Listed are 6 crystals that contain yttrium with their band gap, density and volume per atom, as calculated with PBEsol in VASP 6.6.1.

```
crystal,structure,band gap (eV),density (g/cm³),volume per atom (Å³)
LaYB4C4,P4/m,0.00,4.96,10.68
Y2Hf2O7,C2/m,4.33,6.14,15.90
YZnPO,R-3m,1.19,5.21,16.03
YGe,Cmcm,0.00,6.10,22.00
YScPb,I4/mmm,0.00,7.14,26.46
Li3YBr6,Fm-3m,2.95,3.24,30.24
```

The band gap of these crystals shows no clear dependence on their density. As a rule, PBEsol yields band gaps that are smaller than measured ones.